The table lists lattice parameter a and formation energy for 9 crystals of space group P6_3/mcm that contain bismuth, calculated with PBE in VASP. Mean atomic masses are taken from the formulas, not from the calculations.

```
crystal   mean atomic mass (u)  a (Å)  formation energy (eV/atom)
Sc5MnBi3                 100.7   8.87                      −0.401
Mn5CuBi3                 107.2   8.32                       0.416
Zr5Bi3P                  123.8   8.67                      −0.642
Zr5Bi3As                 128.7   8.81                      −0.566
Tb5MnBi3                 164.1   9.40                      −0.482
Tb5CoBi3                 164.5   9.34                      −0.624
La5Bi3                   165.2   9.73                      −0.839
Pr3MnBi5                 169.2   9.69                      −0.548
Sm3VBi5                  171.9   9.53                      −0.526
```

Lattice parameter a ranges from 8.32 Å for Mn5CuBi3 to 9.73 Å for La5Bi3. Mean atomic mass and lattice parameter a tend to rise together: where mean atomic mass is higher, lattice parameter a is mostly larger. The tendency does not hold for Zr5Bi3P and Sc5MnBi3. Although the mean atomic mass of Zr5Bi3P (123.8 u) is higher than that of Sc5MnBi3 (100.7 u), its lattice parameter a (8.67 Å) is smaller than that of Sc5MnBi3 (8.87 Å). Compared with La5Bi3, Sm3VBi5 too has the higher mean atomic mass (171.9 u against 165.2 u) but a lattice parameter a that is smaller (9.53 Å against 9.73 Å).